We calculate the mean nearest-neighbour distance and formation energy of 10 crystals of space group Im-3m with PBEsol in the unnamed plane-wave code and collect the values in the table below. Unlike the other columns, the mean atomic mass follows directly from the formula.

| crystal | mean nearest-neighbour distance (Å) | mean atomic mass (u) | formation energy (eV/atom) |
|---|---|---|---|
| Li4Ti3Nb | 2.70 | 33.0 | 0.5671 |
| Li3W4O12 | 2.04 | 49.9 | -2.1685 |
| Ba4Zr3HfO12 | 2.26 | 59.7 | -3.3924 |
| V7Rh | 2.56 | 57.4 | -0.1821 |
| Ta3In5 | 2.95 | 139.6 | 0.4307 |
| W7Mo | 2.73 | 172.9 | -0.0076 |
| Hf3VCo4 | 2.65 | 102.8 | -0.2556 |
| Ca4LiB3N6 | 1.74 | 20.3 | -1.2121 |
| Mg4AgAu3 | 2.82 | 99.5 | -0.5151 |
| Ba4ZrHf3O12 | 2.25 | 68.4 | -3.4157 |

Ta3In5 has the largest mean nearest-neighbour distance in the table, 2.95 Å, and Ca4LiB3N6 the smallest, 1.74 Å. The table shows a tendency for the formation energy to increase with the mean nearest-neighbour distance. Compare Ba4Zr3HfO12 with Ca4LiB3N6: Ba4Zr3HfO12 has the larger mean nearest-neighbour distance (2.26 Å versus 1.74 Å) but the lower formation energy (-3.3924 eV/atom versus -1.2121 eV/atom).

Calculations of this kind do not show whether all of these crystals can be made, and some of them exist only on paper.